For 12 crystals that contain magnesium, we calculated the band gap and mean nearest-neighbour distance with PBEsol, using Quantum ESPRESSO 7.5. The results are collected in the table below.

| crystal | band gap (eV) | mean nearest-neighbour distance (Å) |
|---|---|---|
| MgAlRh2 (Heusler) | 0.000 | 2.6100 |
| Mg2GaNi3 (R-3m) | 0.000 | 2.5108 |
| Mg2Sb (antifluorite) | 0.000 | 2.9655 |
| Li5Mg (P-6m2) | 0.000 | 3.0685 |
| Mg3Te2S (P-3m1) | 0.368 | 2.8077 |
| Mg2AsBr (P-6m2) | 0.523 | 2.6979 |
| Mg2TeS (R3m) | 1.380 | 2.5347 |
| CaMgSc4Se8 (F-43m) | 1.429 | 2.6467 |
| Y2MgGeO6 (P4/mmm) | 2.710 | 1.9858 |
| Mg2CdC3N6 (C2/m) | 2.828 | 1.4869 |
| MgZnGe2O6 (R3) | 2.974 | 1.9034 |
| MgB2H8 (P4_2nm) | 5.122 | 1.3017 |

The values of the mean nearest-neighbour distance span a range between MgB2H8, at 1.3017 Å, and Li5Mg, at 3.0685 Å. In general, the band gap is smaller where the mean nearest-neighbour distance is larger, with some exceptions. Compared with Mg2GaNi3, Mg2AsBr has a larger mean nearest-neighbour distance (2.6979 Å versus 2.5108 Å) but a band gap that is larger (0.523 eV versus 0.000 eV), contrary to the general tendency.

The band gaps obtained with PBEsol are, as a rule, smaller than measured band gaps. The calculations say nothing about whether all of these crystals can be made, and several of them exist so far only on paper.